This table holds volume per atom, density and lattice parameter c for 14 crystals of space group P-31m. The values come from vdW-DF-C09 calculations in SIESTA.

<table>
<tr><th>crystal</th><th>volume per atom (Å³)</th><th>density (g/cm³)</th><th>c (Å)</th></tr>
<tr><td>SnCl3</td><td>26.64</td><td>3.507</td><td>5.7729</td></tr>
<tr><td>ZrCl3</td><td>23.40</td><td>3.504</td><td>5.9320</td></tr>
<tr><td>MgCd2Cl6</td><td>23.37</td><td>3.646</td><td>5.7416</td></tr>
<tr><td>HfCl3</td><td>22.77</td><td>5.192</td><td>5.9186</td></tr>
<tr><td>Mg2CdCl6</td><td>22.68</td><td>3.040</td><td>5.7564</td></tr>
<tr><td>TiCl3</td><td>21.82</td><td>2.933</td><td>5.7769</td></tr>
<tr><td>Ag5Pb2O6</td><td>15.26</td><td>8.785</td><td>6.4557</td></tr>
<tr><td>La2MoO6</td><td>14.50</td><td>5.978</td><td>4.4885</td></tr>
<tr><td>Tl2MoO6</td><td>13.00</td><td>8.527</td><td>4.4865</td></tr>
<tr><td>CaIr2O6</td><td>12.51</td><td>7.677</td><td>4.6863</td></tr>
<tr><td>CaRh2O6</td><td>12.24</td><td>5.155</td><td>4.7031</td></tr>
<tr><td>In2MoO6</td><td>11.97</td><td>6.497</td><td>4.4233</td></tr>
<tr><td>CaCo2O6</td><td>11.10</td><td>4.220</td><td>4.9351</td></tr>
<tr><td>Al2MoO6</td><td>9.42</td><td>4.818</td><td>4.2594</td></tr>
</table>

SnCl3 has the largest volume per atom in the table (26.64 Å³), and Al2MoO6 has the smallest (9.42 Å³). The lattice parameter c tends to be larger where the volume per atom is larger. SnCl3 runs against this: its volume per atom is larger than that of Ag5Pb2O6 (26.64 Å³ against 15.26 Å³), but its lattice parameter c is smaller (5.7729 Å against 6.4557 Å). Series with one element replaced down its group: TiCl3 21.82 Å³, ZrCl3 23.40 Å³, HfCl3 22.77 Å³. The volume per atom does not change monotonically. The 6 crystals that contain chlorine have a mean volume per atom of 23.45 Å³, the others one of 12.50 Å³.